Extinction coefficient at 193 nm, reflectance at 589 nm and extinction coefficient at 589 nm of crystals of space group Pmm2

Listed here are 6 crystals of space group Pmm2 together with their extinction coefficient at 193 nm, reflectance at 589 nm and extinction coefficient at 589 nm. The values were computed with PBEsol in GPAW. The mean atomic mass requires no calculation of the kind described here. It is fixed by the formula.

```
crystal     extinction coefficient at 193 nm  mean atomic mass (u)  reflectance at 589 nm (%)  extinction coefficient at 589 nm
TiAlCu6                                2.079                    57                      54.83                              3.28
GaBSbAs                                2.664                    69                      41.43                              0.88
AlGaSbAs                               2.383                    73                      40.56                              1.09
TiAlAg6                                1.749                    90                      65.92                              4.61
GaInSbAs                               2.218                    95                      40.30                              1.52
ZnIn2SnSb4                             2.024                   113                      41.75                              1.65
```

The highest extinction coefficient at 589 nm in the table is that of TiAlAg6, at 4.61, and the lowest is that of GaBSbAs, at 0.88. As a tendency, the crystals whose extinction coefficient at 193 nm is higher show a lower extinction coefficient at 589 nm. An exception is found in TiAlCu6 and ZnIn2SnSb4: the extinction coefficient at 193 nm of TiAlCu6 is higher (2.079 against 2.024), but its extinction coefficient at 589 nm of 3.28 is higher than the 1.65 of ZnIn2SnSb4. For the 3 entries that contain gallium, the mean extinction coefficient at 589 nm comes to 1.16. The rest of the table averages 3.18.